# Densities of states near the Fermi level of crystals of space group P-6m2: calculated values

The table lists the densities of states near the Fermi level of 9 crystals of space group P-6m2, calculated with LDA in SIESTA. Before these calculations, all structures had been relaxed with r2SCAN. Unlike the other columns, the mean atomic mass is fixed by the formula alone.

```
crystal    mean atomic mass (u)  DOS within 0.2 eV of the Fermi level (states/eV per atom)
VPt4Ge                      151                                                        1.0
ZrNbN2                       53                                                        0.4
Ta2P3                        91                                                        0.7
IrRu7                       112                                                        0.8
Co6NiIr                      76                                                        1.1
ZrHfN2                       74                                                        0.3
ZnGa2GeO6                    37                                                        0.1
CoRu7                        96                                                        0.9
RhRu7                       101                                                        0.8
```

- Co6NiIr has the highest density of states near the Fermi level in the table, 1.1 states/eV per atom, and ZnGa2GeO6 the lowest, 0.1 states/eV per atom.
- The mean atomic mass and the density of states near the Fermi level tend to rise together. Where the mean atomic mass is higher, the density of states near the Fermi level is mostly higher.
- IrRu7 departs from the tendency relative to Co6NiIr: a higher mean atomic mass (112 u against 76 u) with a lower density of states near the Fermi level (0.8 states/eV per atom against 1.1 states/eV per atom).